For 11 crystals of three elements, the effective hole mass, density and band gap below were calculated with r2SCAN+D3(BJ)-ATM in the unnamed plane-wave code.

| crystal | structure | hole mass (mₑ) | density (g/cm³) | band gap (eV) |
|---|---|---|---|---|
| Mg3CdSe4 | P-43m | 0.493 | 3.92 | 2.665 |
| Al2SbAs | P3m1 | 0.272 | 4.04 | 1.032 |
| AlIn3P4 | P-43m | 0.265 | 4.27 | 1.758 |
| GaTeCl | Pnnm | 0.375 | 4.43 | 2.576 |
| MgCdSe2 | P-4m2 | 0.420 | 4.50 | 2.090 |
| Zn5Se2S3 | R3m | 0.388 | 4.69 | 2.129 |
| MgCdO2 | I-42d | 1.027 | 5.10 | 1.688 |
| ZnSn3O4 | Fmm2 | 1.034 | 5.97 | 1.502 |
| MoTeSe | R3m | 1.101 | 7.25 | 0.862 |
| LaGaO3 | R-3c | 1.298 | 7.27 | 4.517 |
| W4Te3Se5 | Pm | 1.079 | 9.17 | 1.040 |

Effective hole mass and density mostly rise together here. Mg3CdSe4 runs against this: its effective hole mass is larger than that of GaTeCl (0.493 mₑ against 0.375 mₑ), but its density is lower (3.92 g/cm³ against 4.43 g/cm³). LaGaO3 has the largest effective hole mass in the table (1.298 mₑ), and AlIn3P4 has the smallest (0.265 mₑ).